### Computed density and volume per atom across elemental crystals

The table lists the density and volume per atom of 9 elemental crystals. All values were calculated with PBE+D3(BJ) in the unnamed plane-wave code.

| crystal | density (g/cm³) | volume per atom (Å³) |
|---|---|---|
| Li (fcc) | 0.63 | 18.2 |
| Rb (Cmcm) | 1.65 | 86.2 |
| Al (C222_1) | 2.83 | 15.8 |
| Si (bcc) | 3.36 | 13.9 |
| Ga (C2/c) | 6.37 | 18.2 |
| Ga (Fmmm) | 6.37 | 18.2 |
| Cd (P6_3/mmc) | 8.77 | 21.3 |
| Pb (bcc) | 11.43 | 30.1 |
| Pd (fcc) | 12.03 | 14.7 |

Of all entries, Pd shows the highest density, 12.03 g/cm³. At the other end is Li, with 0.63 g/cm³. The density gives no useful guide to the volume per atom for these crystals. Density follows from two numbers: mean atomic mass and volume per atom. Divide the mass in u by the volume in Å³. Multiply by 1.6605 to get g/cm³.